## Crystals that contain tellurium, calculated mean nearest-neighbour distance, formation energy and density

Listed: mean nearest-neighbour distance, formation energy and density of 10 crystals that contain tellurium. All values were calculated with MACE-MPA-0 in MACE.

| crystal | structure | mean nearest-neighbour distance (Å) | formation energy (eV/atom) | density (g/cm³) |
|---|---|---|---|---|
| Pb3TeSe2 | C2/m | 3.131 | -0.518 | 7.85 |
| Pb5Te2SeS2 | I4mm | 2.970 | -0.460 | 7.51 |
| Ga2In3Te3Se2 | C2/m | 2.927 | -0.339 | 6.26 |
| Cd5PbTe5Se | P3m1 | 2.861 | -0.461 | 5.47 |
| Mn2InAgTe4 | I-42m | 2.777 | -0.250 | 5.19 |
| CaMnTe2 | C2/m | 3.019 | -0.828 | 5.03 |
| MgZn2Te3 | Imm2 | 2.706 | -0.623 | 4.74 |
| MgZnAlCuTe4 | I-4 | 2.668 | -0.523 | 4.74 |
| Mg2ZnCdTe4 | Cm | 2.766 | -0.685 | 4.50 |
| CsLiTe2 | P6_3/mmc | 3.157 | -0.718 | 3.86 |

The density ranges from 3.86 g/cm³ for CsLiTe2 to 7.85 g/cm³ for Pb3TeSe2. A higher density tends to go with a higher formation energy, though not in every case.

An exception is Pb3TeSe2: its density is higher than that of Mn2InAgTe4 (7.85 g/cm³ against 5.19 g/cm³), yet its formation energy is lower (-0.518 eV/atom against -0.250 eV/atom). Averaged over the 4 crystals that contain selenium, the density is 6.77 g/cm³. Over the remaining crystals it is 4.68 g/cm³.